VASP calculations with PBE gave the work function and density of states near the Fermi level of the 18 films with (010) faces in the table. Structures were relaxed beforehand with PBEsol.

| crystal | crystal structure | film | work function (eV) | DOS within 0.2 eV of the Fermi level (states/eV per atom) |
|---|---|---|---|---|
| NaMnH4(010) | Cmmm | 6.8 Å | 4.548 | 0.204 |
| NiPtSi2(010) | Pmc2_1 | 17.4 Å | 4.679 | 0.427 |
| TiTaNbC3(010) | Imm2 | 4.4 Å | 3.444 | 0.437 |
| PdPtSiGe(010) | P2_1/m | 7.2 Å | 4.683 | 0.445 |
| PdSe2(010) | Pa-3 | 12.7 Å | 4.826 | 0.461 |
| TiTaSi4(010) | Amm2 | 7.1 Å | 4.644 | 0.464 |
| CoNiSi2(010) | – | 12 Å, Co at the surface | 4.169 | 0.500 |
| TiTaAl4(010) | Amm2 | 7.8 Å | 4.341 | 0.505 |
| NbWSi2Ge2(010) | Cm | 9.8 Å | 4.518 | 0.509 |
| CuSe2(010) | Pnnm | 12.2 Å | 5.037 | 0.511 |
| Ga(010) | Cmce | 11.5 Å | 4.442 | 0.568 |
| TiB(010) | Pnma | 9.1 Å | 3.854 | 0.618 |
| VW2Si6(010) | C2/m | 9.0 Å | 4.277 | 0.649 |
| HfNiSiGe(010) | P2_1/m | 5.5 Å | 4.371 | 0.713 |
| Ti2SiGe(010) | C2/m | 5.5 Å | 4.045 | 0.927 |
| In2AuSb3(010) | Imm2 | 7.0 Å | 4.765 | 1.035 |
| Ti2Nb5Mn3(010) | – | 11 Å, Ti at the surface | 4.636 | 1.085 |
| Ru2P(010) | Pnma | 7.7 Å | 4.871 | 1.102 |

The density of states near the Fermi level is highest for Ru2P(010) (1.102 states/eV per atom) and lowest for NaMnH4(010) (0.204 states/eV per atom). Here the work function gives no clear indication of the density of states near the Fermi level. For NiPtSi2(010), the work function is 4.679 eV and the density of states near the Fermi level is 0.427 states/eV per atom. For Ti2Nb5Mn3(010), they are 4.636 eV and 1.085 states/eV per atom. The work functions nearly agree, while the densities of states near the Fermi level do not.